Density of states near the Fermi level and work function for a set of films with (110) faces that contain platinum

The table lists density of states near the Fermi level and work function for 7 films with (110) faces that contain platinum. All values were obtained from PBEsol calculations in VASP.

| crystal | crystal structure | film | DOS within 0.2 eV of the Fermi level (states/eV per atom) | work function (eV) |
|---|---|---|---|---|
| AlCo2Pt(110) | – | 8 Å, Pt at the surface | 1.12 | 5.342 |
| In2Pt(110) | antifluorite | 6.8 Å | 0.66 | 4.449 |
| AlInPt(110) | – | 8 Å, In at the surface | 0.46 | 4.383 |
| YCdPt(110) | I4mm | 10.3 Å | 0.48 | 3.835 |
| LiMgPtSn(110) | F-43m | 9.1 Å | 0.33 | 3.674 |
| LaPtGe(110) | I4_1md | 6.0 Å | 0.69 | 3.574 |
| LiSc2Pt(110) | Heusler | 4.6 Å | 1.35 | 3.477 |

The largest work function in the table belongs to AlCo2Pt(110) (5.342 eV), the smallest to LiSc2Pt(110) (3.477 eV). The tabulated values show no consistent link between density of states near the Fermi level and work function.